The table below lists defect formation energy, outward shift of the neighbours and maximum shift of a host atom for 8 molybdenum vacancies. All values were calculated with PET-OMat-S in UPET.

\begin{tabular}{lrrrrr}
\hline
crystal & crystal structure & defect & defect formation energy (eV) & mean outward shift of neighbours (Å) & max. shift of a host atom (Å) \\
\hline
CoMo15 & Pm-3m & Mo vacancy (site 2 of 4), cell of 31 atoms & 2.89 & -0.026 & 0.0 \\
YMo4N5 & P4/mmm & Mo vacancy, cell of 29 atoms & 0.86 & 0.141 & 0.3 \\
HfMoN2 & P-6m2 & Mo vacancy, cell of 31 atoms & -0.22 & 0.106 & 0.2 \\
W2MoN3 & P3m1 & Mo vacancy (site 2 of 2), cell of 47 atoms & 1.74 & -0.015 & 0.1 \\
ZrMoN2 & P-6m2 & Mo vacancy, −0.5\% biaxial strain in the (0001) plane, cell of 35 atoms & -0.25 & 0.117 & 0.1 \\
CoRu2Mo & P4/mmm & Mo vacancy, cell of 31 atoms & 2.95 & -0.011 & 0.0 \\
WMoSi4 & C2/m & Mo vacancy, cell of 35 atoms & 3.99 & -0.036 & 0.1 \\
V2Mo8Si3Ge3 & C2 & Mo vacancy (13-fold site), cell of 31 atoms & 1.36 & -0.022 & 0.2 \\
\hline
\end{tabular}

The largest outward shift of the neighbours belongs to the Mo vacancy in YMo4N5, with 0.141 Å. The smallest belongs to the Mo vacancy in WMoSi4, with -0.036 Å. Crystals with a higher defect formation energy mostly have a smaller outward shift of the neighbours. It is a tendency, not a strict rule.

The Mo vacancy in CoRu2Mo and the Mo vacancy in V2Mo8Si3Ge3 go against this. The Mo vacancy in CoRu2Mo has the higher defect formation energy, 2.95 eV against 1.36 eV. Yet its outward shift of the neighbours is larger, -0.011 Å against -0.022 Å. 4 crystals in the table contain nitrogen. Their mean outward shift of the neighbours is 0.087 Å, against -0.024 Å for the others. Each defect is neutral. Its energy is for atoms exchanged with the pure elements.